For 14 crystals that contain oxygen, the mean nearest-neighbour distances given below were computed with the chgnet package at the CHGNet 0.3.0 level. The mean atomic mass is fixed by the chemical formula and therefore does not depend on the calculations.

\begin{tabular}{lrr}
\hline
crystal & mean atomic mass (u) & mean nearest-neighbour distance (Å) \\
\hline
HfGeO3 (cubic perovskite) & 59.82 & 2.2045 \\
HfNbO4 (R-3m) & 55.90 & 2.1841 \\
Zr3WO8 (P1) & 48.79 & 2.1054 \\
HfSnO4 (Pmn2\_1) & 60.20 & 2.0898 \\
BiFeO3 (R3c) & 62.56 & 2.0680 \\
Na2TaOsO6 (R-3) & 51.32 & 2.0568 \\
In2Ge2O7 (Fd-3m) & 44.26 & 1.9791 \\
ScGaO3 (R3c) & 32.54 & 1.9769 \\
Li8VO6 (R-3) & 13.50 & 1.9464 \\
Ga3InO6 (Cm) & 42.00 & 1.8943 \\
TaVO5 (P-1) & 44.56 & 1.8305 \\
HfCdAs2O8 (I-4m2) & 47.39 & 1.8071 \\
ZrSi3O8 (P3) & 25.29 & 1.6531 \\
VBO3 (R-3c) & 21.95 & 1.5224 \\
\hline
\end{tabular}

The mean nearest-neighbour distance ranges from 1.5224 Å for VBO3 to 2.2045 Å for HfGeO3. The mean nearest-neighbour distance generally follows the mean atomic mass, being larger in crystals whose mean atomic mass is higher.

A counterexample is given by HfCdAs2O8 and ScGaO3. With a mean atomic mass of 47.39 u, HfCdAs2O8 exceeds ScGaO3 (32.54 u) in this respect, but its mean nearest-neighbour distance, 1.8071 Å, is smaller than the 1.9769 Å found for ScGaO3. A comparable exception arises for BiFeO3 and HfNbO4. The higher mean atomic mass belongs to BiFeO3 (62.56 u, compared with 55.90 u for HfNbO4), but the mean nearest-neighbour distance of BiFeO3, 2.0680 Å, is smaller than that of HfNbO4, 2.1841 Å.